Crystals that contain vanadium: densities of states near the Fermi level

For 11 crystals that contain vanadium, we collect here the densities of states near the Fermi level as obtained from AM05 calculations carried out in VASP 6.6.1. Note that the mean atomic mass is determined by the composition, not by the calculations.

```
crystal,structure,DOS within 0.2 eV of the Fermi level (states/eV per atom),mean atomic mass (u)
V3B2,P4/mbm,0.37,34.9
ZrVC2,R-3m,0.43,41.5
Hf3VWC5,R3m,0.33,83.0
Ti2VGe6,C222,0.40,64.7
V3Ag,Cu3Au type,1.63,65.2
VSi2,Fddd,0.49,35.7
VC,rock salt,0.54,31.5
TiVO4,I-4m2,0.53,27.1
VCuO2,P6_3/mmc,0.54,36.6
MgVN2,P6_3/mmc,0.47,25.8
V3Si,Pm-3n,1.51,45.2
```

The density of states near the Fermi level does not follow the mean atomic mass in any recognizable way across these crystals.